Calculated transverse speed of sound, mean nearest-neighbour distance and shear modulus for crystals that contain iron

Using SevenNet and SevenNet-l3i5, the transverse speed of sound, mean nearest-neighbour distance and shear modulus were calculated for 17 crystals that contain iron. The results are tabulated below.

```json
[
  {"crystal": "MnFeNi", "structure": "P3m1", "transverse speed of sound (km/s)": 3.55, "mean nearest-neighbour distance (Å)": 2.425, "shear modulus (GPa)": 113},
  {"crystal": "FeSi2", "structure": "P4/mmm", "transverse speed of sound (km/s)": 3.53, "mean nearest-neighbour distance (Å)": 2.353, "shear modulus (GPa)": 62},
  {"crystal": "FeNi3", "structure": "Cu3Au type", "transverse speed of sound (km/s)": 3.14, "mean nearest-neighbour distance (Å)": 2.502, "shear modulus (GPa)": 86},
  {"crystal": "MnFeNi2", "structure": "P-6m2", "transverse speed of sound (km/s)": 3.12, "mean nearest-neighbour distance (Å)": 2.443, "shear modulus (GPa)": 86},
  {"crystal": "LaYFe2O6", "structure": "P-3m1", "transverse speed of sound (km/s)": 3.03, "mean nearest-neighbour distance (Å)": 2.044, "shear modulus (GPa)": 48},
  {"crystal": "Mn3FeCo4P4", "structure": "Pm", "transverse speed of sound (km/s)": 2.99, "mean nearest-neighbour distance (Å)": 2.239, "shear modulus (GPa)": 64},
  {"crystal": "MnFeCo6", "structure": "P4/mmm", "transverse speed of sound (km/s)": 2.91, "mean nearest-neighbour distance (Å)": 2.450, "shear modulus (GPa)": 76},
  {"crystal": "Ba2SrCdFe2O6", "structure": "C2/m", "transverse speed of sound (km/s)": 2.78, "mean nearest-neighbour distance (Å)": 2.224, "shear modulus (GPa)": 45},
  {"crystal": "Fe2NiIr", "structure": "P2/m", "transverse speed of sound (km/s)": 2.55, "mean nearest-neighbour distance (Å)": 2.561, "shear modulus (GPa)": 82},
  {"crystal": "Ta3Nb3Fe7", "structure": "R3m", "transverse speed of sound (km/s)": 2.47, "mean nearest-neighbour distance (Å)": 2.571, "shear modulus (GPa)": 67},
  {"crystal": "V2MnFe", "structure": "P4/mmm", "transverse speed of sound (km/s)": 2.35, "mean nearest-neighbour distance (Å)": 2.483, "shear modulus (GPa)": 41},
  {"crystal": "Fe2Co3Pt3", "structure": "P4mm", "transverse speed of sound (km/s)": 2.33, "mean nearest-neighbour distance (Å)": 2.511, "shear modulus (GPa)": 77},
  {"crystal": "ScFeCo", "structure": "Imma", "transverse speed of sound (km/s)": 2.30, "mean nearest-neighbour distance (Å)": 2.539, "shear modulus (GPa)": 34},
  {"crystal": "TaFeSb", "structure": "half-Heusler", "transverse speed of sound (km/s)": 2.28, "mean nearest-neighbour distance (Å)": 2.579, "shear modulus (GPa)": 59},
  {"crystal": "FeNiPdPt", "structure": "Pmmm", "transverse speed of sound (km/s)": 2.19, "mean nearest-neighbour distance (Å)": 2.658, "shear modulus (GPa)": 60},
  {"crystal": "Fe2Ni", "structure": "Cmcm", "transverse speed of sound (km/s)": 2.17, "mean nearest-neighbour distance (Å)": 2.477, "shear modulus (GPa)": 38},
  {"crystal": "CdFeIrPb", "structure": "P4mm", "transverse speed of sound (km/s)": 1.14, "mean nearest-neighbour distance (Å)": 2.788, "shear modulus (GPa)": 17}
]
```

Of all entries, CdFeIrPb shows the largest mean nearest-neighbour distance (2.788 Å). At the other end stands LaYFe2O6, with 2.044 Å. Taken as a whole, the entries with a larger mean nearest-neighbour distance show a lower transverse speed of sound in most cases. The trend does not hold for Ta3Nb3Fe7 and Fe2Ni. Although the mean nearest-neighbour distance of Ta3Nb3Fe7 is larger (2.571 Å compared with 2.477 Å), its transverse speed of sound of 2.47 km/s is higher than the 2.17 km/s of Fe2Ni. For FeNi3 the mean nearest-neighbour distance is 2.502 Å and the transverse speed of sound 3.14 km/s. For Fe2Ni the values are 2.477 Å and 2.17 km/s, so only the transverse speed of sound differs appreciably.

Whether all of these crystals can actually be made is not shown by such calculations, and some are known only on paper.